Using VASP and PBEsol, we obtained the work function, mean nearest-neighbour distance and maximum atomic spin moment of 12 single layers, listed in the table that follows.

```
crystal	work function (eV)	mean nearest-neighbour distance (Å)	max. spin moment of an atom (μB)
CrWSn2Te6	4.541	2.739	2.9
CoO2	7.631	1.853	0.8
CaCuCl4	6.686	2.440	0.5
MgFeBr3Cl	5.192	2.536	3.5
TaVSe2S2	5.078	2.417	0.9
NbCoSe4	4.763	2.439	0.3
TiFeCl6	5.690	2.356	3.5
CrAlP2S6	4.229	2.174	1.6
TiTaS4	6.013	2.438	0.2
TaV2S6	5.965	2.358	0.5
VCrBr6	5.534	2.484	2.9
CoPS3	4.783	2.135	0.1
```

In this table, the work function shows no clear dependence on the mean nearest-neighbour distance. Although their mean nearest-neighbour distance is nearly identical, 2.440 Å for CaCuCl4 and 2.417 Å for TaVSe2S2, the two differ clearly in work function, with 6.686 eV and 5.078 eV. CoO2 has the largest work function in the table, at 7.631 eV, and CrAlP2S6 has the smallest work function, at 4.229 eV.